### Overview of minimum optical phonon frequency and band gap for crystals that contain lead

I've put the minimum optical phonon frequency and band gap of 13 crystals that contain lead into the table below. The figures come from PBE+D3(BJ) calculations run in CP2K.

| crystal | min. optical phonon at Γ (cm⁻¹) | band gap (eV) |
|---|---|---|
| ZnPb3S4 (R-3m) | -125 | 0.158 |
| RbPbIBr2 (P4/mmm) | -35 | 1.208 |
| CdPbTeSe (Pmm2) | 13 | 0.427 |
| CdPbS2 (P3m1) | 14 | 1.168 |
| RbPb2I5 (I4/mcm) | 25 | 1.950 |
| GePb4C3 (P-4m2) | 29 | 0.000 |
| LiAlPbAs2 (Pmmm) | 32 | 0.000 |
| Ag2Pb3 (P-3m1) | 43 | 0.000 |
| GePb2C (P-4m2) | 43 | 0.000 |
| CaPb3 (Cu3Au type) | 44 | 0.000 |
| SrGe2PbO6 (P4/mmm) | 56 | 0.000 |
| LaPb3 (Cu3Au type) | 58 | 0.000 |
| InPb2 (I4/mmm) | 65 | 0.000 |

The minimum optical phonon frequency ranges from -125 cm⁻¹ for ZnPb3S4 up to 65 cm⁻¹ for InPb2. On the whole, crystals with a larger band gap have a lower minimum optical phonon frequency, though not without exceptions. There are exceptions, such as RbPb2I5 compared with ZnPb3S4. The band gap is larger for RbPb2I5, at 1.950 eV rather than 0.158 eV, and yet the minimum optical phonon frequency is higher, at 25 cm⁻¹ rather than -125 cm⁻¹. The band gaps from PBE+D3(BJ) are typically on the low side compared with measurements. The negative entries in the phonon table are imaginary frequencies written as negative numbers. Wherever one appears, the structure isn't stable in this form.